Calculated minimum direct gap, effective electron mass and formation energy for crystals of three elements

For 19 crystals of three elements, the table gives the minimum direct gap, effective electron mass and formation energy as calculated with PBEsol+D3(BJ) in SIESTA 5.4.2.

<table>
<tr><th>crystal</th><th>minimum direct gap (eV)</th><th>electron mass (mₑ)</th><th>formation energy (eV/atom)</th></tr>
<tr><td>LuAl3O6 (R3)</td><td>5.02</td><td>0.400</td><td>−3.3590</td></tr>
<tr><td>KCdF3 (cubic perovskite)</td><td>4.78</td><td>0.442</td><td>−2.5450</td></tr>
<tr><td>RbCdF3 (cubic perovskite)</td><td>4.70</td><td>0.421</td><td>−2.5935</td></tr>
<tr><td>LaLuO3 (P2_1/m)</td><td>4.00</td><td>1.371</td><td>−3.7444</td></tr>
<tr><td>Zn5SeS4 (I-4m2)</td><td>2.14</td><td>0.167</td><td>−0.7652</td></tr>
<tr><td>MgZnSe2 (P3m1)</td><td>1.82</td><td>0.137</td><td>−0.8355</td></tr>
<tr><td>ZnSnO2 (P2_1/m)</td><td>1.51</td><td>0.388</td><td>−1.2881</td></tr>
<tr><td>Al2SeS (Cm)</td><td>1.49</td><td>0.417</td><td>−0.7902</td></tr>
<tr><td>CdPbTe2 (P3m1)</td><td>1.45</td><td>0.295</td><td>−0.0748</td></tr>
<tr><td>Zn5Te2S3 (I-4m2)</td><td>1.26</td><td>0.130</td><td>−0.4779</td></tr>
<tr><td>LiCuS (half-Heusler)</td><td>1.22</td><td>0.210</td><td>−0.8290</td></tr>
<tr><td>ZnSnO3 (R32)</td><td>1.19</td><td>0.178</td><td>−1.6455</td></tr>
<tr><td>Ca2In2O5 (Ima2)</td><td>1.10</td><td>0.329</td><td>−2.3421</td></tr>
<tr><td>AlIn5P6 (P3m1)</td><td>1.08</td><td>0.094</td><td>−0.1825</td></tr>
<tr><td>In3BP4 (P-43m)</td><td>1.02</td><td>0.266</td><td>−0.0295</td></tr>
<tr><td>Cd2BrCl3 (P-6m2)</td><td>0.84</td><td>0.225</td><td>−0.9278</td></tr>
<tr><td>Zn2BrCl3 (P-6m2)</td><td>0.71</td><td>0.216</td><td>−0.8821</td></tr>
<tr><td>In7As3P4 (Cm)</td><td>0.38</td><td>0.030</td><td>−0.1316</td></tr>
<tr><td>Zn3TeS2 (P3m1)</td><td>0.37</td><td>0.135</td><td>−0.5481</td></tr>
</table>

Of all the crystals listed, LaLuO3 has the largest effective electron mass (1.371 mₑ) and In7As3P4 the smallest (0.030 mₑ). In most cases, a crystal with a larger effective electron mass has a lower formation energy. CdPbTe2 goes against this tendency. Its effective electron mass is larger than that of MgZnSe2 (0.295 mₑ against 0.137 mₑ), yet its formation energy, −0.0748 eV/atom, is higher than the −0.8355 eV/atom of MgZnSe2. Similar effective electron mass does not mean similar formation energy. For RbCdF3 and Al2SeS the effective electron mass is 0.421 mₑ and 0.417 mₑ, the formation energy −2.5935 eV/atom and −0.7902 eV/atom. Averaged over the 5 crystals that contain oxygen, the effective electron mass is 0.533 mₑ, compared with 0.228 mₑ for the rest.